### Volume per atom and Young's modulus of crystals that contain cobalt

The table lists 8 crystals that contain cobalt. For each crystal it gives the volume per atom and Young's modulus. All values were calculated with rev-vdW-DF2 in VASP 6.6.1.

```
crystal,structure,volume per atom (Å³),Young's modulus (GPa)
CoI2,CdI2 type,26.703,35.0
CoBr2,CdI2 type,23.710,27.9
FeCoTe2,P-4m2,21.328,64.6
CoCl2,R-3m,19.937,29.5
CoCl2,CdI2 type,19.858,29.3
CoRu2Sn,Heusler,14.500,185.2
CoGe,P2_13,12.372,196.6
AlCo,CsCl type,11.400,281.3
```

AlCo has the highest Young's modulus in the table, at 281.3 GPa. CoBr2 has the lowest, at 27.9 GPa. The volume per atom mostly falls as the Young's modulus grows. A few crystals may break this pattern. Compare CoI2 with CoCl2 (CdI2 type). The Young's modulus is higher for CoI2, at 35.0 GPa against 29.3 GPa. The volume per atom of CoI2, 26.703 Å³, is nevertheless larger than that of CoCl2 (CdI2 type), 19.858 Å³.